The table lists formation energy, basal-plane product of resistivity and mean free path and basal-plane Drude plasma energy for 7 crystals of space group P3m1. All values were calculated at the PBE level with VASP.

\begin{tabular}{lrrr}
\hline
crystal & formation energy (eV/atom) & basal-plane product of resistivity and mean free path (×10⁻¹⁶ Ω m²) & basal-plane Drude plasma energy (eV) \\
\hline
Zr2HfCN2 & -1.53 & 8.71 & 7.08 \\
MnFe2Pt & 0.18 & 5.58 & 5.02 \\
TiAl2Ag & -0.04 & 10.10 & 3.79 \\
NbAlN2 & -0.89 & 16.89 & 3.21 \\
CrWN2 & -0.32 & 16.89 & 3.20 \\
TiCu & 0.09 & 12.68 & 3.00 \\
Nb2PC & -0.13 & 18.00 & 2.97 \\
\hline
\end{tabular}

A higher basal-plane Drude plasma energy mostly goes with a smaller basal-plane product of resistivity and mean free path. The tendency does not hold for NbAlN2 compared with TiCu. Although NbAlN2 has the higher basal-plane Drude plasma energy (3.21 eV, against 3.00 eV for TiCu), its basal-plane product of resistivity and mean free path of 16.89 ×10⁻¹⁶ Ω m² is larger than the 12.68 ×10⁻¹⁶ Ω m² of TiCu. For TiCu and Nb2PC, basal-plane Drude plasma energy is nearly the same, 3.00 eV and 2.97 eV. Basal-plane product of resistivity and mean free path, at 12.68 ×10⁻¹⁶ Ω m² and 18.00 ×10⁻¹⁶ Ω m², is clearly different. Basal-plane Drude plasma energy ranges from 2.97 eV for Nb2PC to 7.08 eV for Zr2HfCN2.